For 7 crystals of space group P2/m, the density of states near the Fermi level and maximum atomic spin moment were calculated with WC, using FLEUR, and are listed below. Before these calculations, all structures had been relaxed with PBEsol. The column of mean atomic mass is derived from the formula alone.

\begin{tabular}{lrrr}
\hline
crystal & mean atomic mass (u) & DOS within 0.2 eV of the Fermi level (states/eV per atom) & max. spin moment of an atom (μB) \\
\hline
MnCrB8 & 19.34 & 0.208 & 0.5 \\
Co5Ni & 58.89 & 1.084 & 1.7 \\
Co2RhIr & 103.25 & 1.481 & 1.8 \\
Co4PdPt2Rh & 104.40 & 1.105 & 1.9 \\
MnFe2Ni3 & 57.12 & 1.015 & 2.4 \\
MnCr3S4 & 42.40 & 0.793 & 2.8 \\
MnCr3Te4 & 90.17 & 0.619 & 3.6 \\
\hline
\end{tabular}

In the table, the maximum atomic spin moment of MnCr3Te4 (3.6 μB) is the largest, and that of MnCrB8 (0.5 μB) the smallest. Ordering the crystals by mean atomic mass gives no recognisable order in the maximum atomic spin moment.